Values of density, minimum direct gap, effective hole mass and volume per atom for 20 crystals of space group Cm. They were calculated in VASP 6.6.1 with PBEsol.

```
crystal       density (g/cm³)  minimum direct gap (eV)  hole mass (mₑ)  volume per atom (Å³)
Al4GaBN6                  3.8                      3.8             0.8                 9.829
Ti3GeO8                   4.2                      2.6             2.1                11.213
YAl2InN4                  4.8                      1.9             1.6                13.429
Al5As4P                   3.5                      1.8             0.3                22.399
YGa5N6                    5.8                      1.8             1.4                12.341
Zn2GeO3                   5.6                      1.7             1.6                12.465
Al2InN3                   4.8                      1.6             0.6                12.036
Sc2AlInN4                 5.5                      1.5             0.5                10.856
Y2ScAlGaN5                5.5                      1.4             0.5                11.724
Sc2Cd3SnO8                5.8                      1.2             3.7                13.833
MgZn4O5                   5.1                      1.0             0.6                11.844
Sc4AlGaIn2N8              5.8                      1.0             0.5                10.977
YSc5InN7                  5.3                      1.0             0.5                11.845
ZnCd4SeS4                 4.9                      0.9             0.3                24.232
Zn5HgTe6                  6.2                      0.8             0.2                28.932
Zn3CdHg2S6                5.6                      0.7             0.3                22.095
GaB4As5                   5.3                      0.6             0.2                15.163
Mg3Cd3Se2S4               4.9                      0.6             0.5                19.562
Zn3HgTe4                  6.4                      0.6             0.1                29.515
Al2In3As5                 5.0                      0.4             0.1                25.922
```

Effective hole mass and minimum direct gap tend to rise together. Where the effective hole mass is larger, the minimum direct gap is mostly larger. MgZn4O5 goes against this: its effective hole mass is larger than that of Al5As4P (0.6 mₑ against 0.3 mₑ), yet its minimum direct gap is smaller (1.0 eV against 1.8 eV).